Distance to the site's neighbours and change in volume per atom of point defects in crystals that contain rhodium from calculation

In a series of the chgnet package calculations with CHGNet 0.3.0, the distance to the site's neighbours and change in volume per atom were determined for 10 point defects in crystals that contain rhodium, and the table summarizes the outcome.

| crystal | crystal structure | defect | mean distance to neighbours (Å) | change in volume (%) |
|---|---|---|---|---|
| Rh2O3 | R-3c | Pt-doped, cell of 40 atoms | 2.07 | 0.413 |
| NbRh3 | Cu3Au type | 16.7% Pd | 2.77 | 0.974 |
| LaRhGe3 | I4mm | 16.7% Sb | 2.58 | 5.714 |
| Al6CuRh | P4/mmm | Sn-doped, cell of 32 atoms | 2.99 | 3.160 |
| BaRh2As2 | I4/mmm | 10% Ru | 2.44 | -0.133 |
| ScRh3B | Pm-3m | 25% Ti | 2.86 | -1.084 |
| CuRhO2 | R-3m | Pd-doped, cell of 28 atoms | 2.14 | 0.991 |
| Rh | fcc | 6.25% V | 2.67 | -0.398 |
| Cr3Rh | Pm-3n | Au-doped, cell of 32 atoms | 2.66 | 1.089 |
| LaRh2B2C | I4/mmm | Ce-doped, cell of 30 atoms | 2.65 | -0.575 |

Across this table, the change in volume per atom and the distance to the site's neighbours show no clear relation to each other. Of all the crystals listed, Sn-doped Al6CuRh shows the largest distance to the site's neighbours (2.99 Å) and Pt-doped Rh2O3 the smallest (2.07 Å).